Calculated values of net spin moment per atom and lattice parameter a follow for 8 crystals of space group P3m1. Method: PBE+D3(BJ). Program: GPAW. Note on the mass column: it is taken from the formula and was not calculated.

```
crystal	mean atomic mass (u)	net moment per atom (μB)	a (Å)
HfTiVTe6	115.9	0.13	3.7311
VInTe3	109.7	0.40	4.1101
Nb3VTe4Se4	96.3	0.07	3.4951
VWTe2S2	92.4	0.12	3.3263
VPtSe3S	85.8	0.19	3.5574
YMoSe3	84.4	0.25	3.9405
ReWMo2S8	68.2	0.02	3.1483
VWMo2S8	56.9	0.07	3.1488
```

- The lattice parameter a ranges from 3.1483 Å for ReWMo2S8 to 4.1101 Å for VInTe3.
- Sorting by lattice parameter a roughly sorts by net spin moment per atom too. A larger lattice parameter a mostly means a larger net spin moment per atom.
- Compare HfTiVTe6 and VPtSe3S. Lattice parameter a: 3.7311 Å and 3.5574 Å. Net spin moment per atom: 0.13 μB and 0.19 μB. So HfTiVTe6 has the larger lattice parameter a but the smaller net spin moment per atom.
- For crystals that contain tungsten (3 of them), the average lattice parameter a is 3.2078 Å. For the others it is 3.7668 Å.